For 10 crystals with the wurtzite structure, the minimum direct gap and lattice parameter c were calculated with LAK, using VASP. The results are gathered in the table below. The mean atomic mass follows from the formula alone, so it is not among the calculated results.

```
crystal  minimum direct gap (eV)  c (Å)  mean atomic mass (u)
SiC                          4.9  5.058                 20.05
AlN                          5.4  4.995                 20.49
ZnO                          1.4  5.271                 40.69
GeC                          3.5  5.369                 42.32
ZnS                          3.1  6.336                 48.72
SiGe                         1.1  6.514                 50.36
SnC                          1.4  5.889                 65.36
SiSn                         0.7  7.094                 73.40
MgTe                         3.2  7.541                 75.95
CdSe                         1.3  7.222                 95.69
```

Of all the crystals listed, MgTe has the largest lattice parameter c, at 7.541 Å. The smallest lattice parameter c belongs to AlN, at 4.995 Å. Crystals with a higher mean atomic mass tend to have a larger lattice parameter c as well. An exception is AlN. Its mean atomic mass (20.49 u) is higher than that of SiC (20.05 u), while its lattice parameter c (4.995 Å) is smaller than that of SiC (5.058 Å). A clear trend appears in SiC 5.058 Å, GeC 5.369 Å, SnC 5.889 Å, where only one element changes down a group: the lattice parameter c increases from each crystal to the next. Among the crystals, 3 contain carbon. Their mean lattice parameter c is 5.439 Å, against 6.425 Å for the other crystals.